Calculations with PBEsol in VASP provided the surface energy and density of states near the Fermi level of 8 films that contain zirconium, which are presented in the following table.

| crystal | crystal structure | film | surface energy (J/m²) | DOS within 0.2 eV of the Fermi level (states/eV per atom) |
|---|---|---|---|---|
| Zr3Hf2N5(100) | C2/m | 4.6 Å | 2.921 | 0.3 |
| Zr2TiN3(001) | Immm | 9.4 Å | 2.828 | 0.4 |
| ZrN(110) | rock salt | 8.1 Å | 2.946 | 0.5 |
| ZrTi2NbN4(11-20) | R3m | 6.1 Å | 2.754 | 0.5 |
| ZrHfMo2C4(010) | C2/m | 7.9 Å | 3.121 | 0.5 |
| ZrTiSi2Ge2(100) | C2 | 6.6 Å | 1.728 | 0.6 |
| ZrTiS2(110) | P4mm | 9.8 Å | 0.634 | 0.7 |
| ZrNb(001) | P2_1/m | 22.6 Å | 1.809 | 1.4 |

The highest density of states near the Fermi level in the table belongs to ZrNb(001), with 1.4 states/eV per atom. At the other end of the range lies Zr3Hf2N5(100), with 0.3 states/eV per atom. On the whole, a higher surface energy is accompanied by a lower density of states near the Fermi level. One departure from the trend concerns ZrN(110) and Zr2TiN3(001). With 2.946 J/m² against 2.828 J/m², ZrN(110) has the higher surface energy, but its density of states near the Fermi level (0.5 states/eV per atom) is higher than that of Zr2TiN3(001) (0.4 states/eV per atom). Of the crystals in the table, 4 contain nitrogen. Their density of states near the Fermi level averages 0.4 states/eV per atom, against 0.8 states/eV per atom for the others.